Using the unnamed code, we computed the change in volume per atom and density of states near the Fermi level of 9 point defects in crystals that contain mercury at the r2SCAN level. The results are listed in the table.

| crystal | crystal structure | defect | change in volume (%) | DOS within 0.4 eV of the Fermi level (states/eV per atom) |
|---|---|---|---|---|
| SrHg | CsCl type | Ag-doped, cell of 32 atoms | -0.28 | 0.657 |
| Ac4LiHgGe2 | R-3m | 25% Ba | 1.80 | 0.724 |
| Ag5HgSn2 | Pm | 5% Pb | 3.99 | 0.293 |
| LaHg | P4/mmm | Al-doped, +3% biaxial strain in the (001) plane, cell of 32 atoms | -0.15 | 1.061 |
| HgPt5P | P4/mmm | Au-doped, cell of 28 atoms | 0.46 | 0.373 |
| Ag2HgSnTe2Se2 | Fmm2 | Ga-doped, cell of 32 atoms | -1.83 | 0.230 |
| KHg2 | Imma | Na-doped, cell of 24 atoms | -2.46 | 0.442 |
| InHg | R-3m | 6.25% Si, +2.4% biaxial strain in the (0001) plane | -1.68 | 0.409 |
| HgPt2Se3 | P-3m1 | 8.33% Au | 0.48 | 0.178 |

Within this set, the density of states near the Fermi level and the change in volume per atom show no clear relation to each other. With a density of states near the Fermi level of 1.061 states/eV per atom, Al-doped LaHg stands at the upper end of the range, while HgPt2Se3 with 8.33% Au, at 0.178 states/eV per atom, marks the lower end.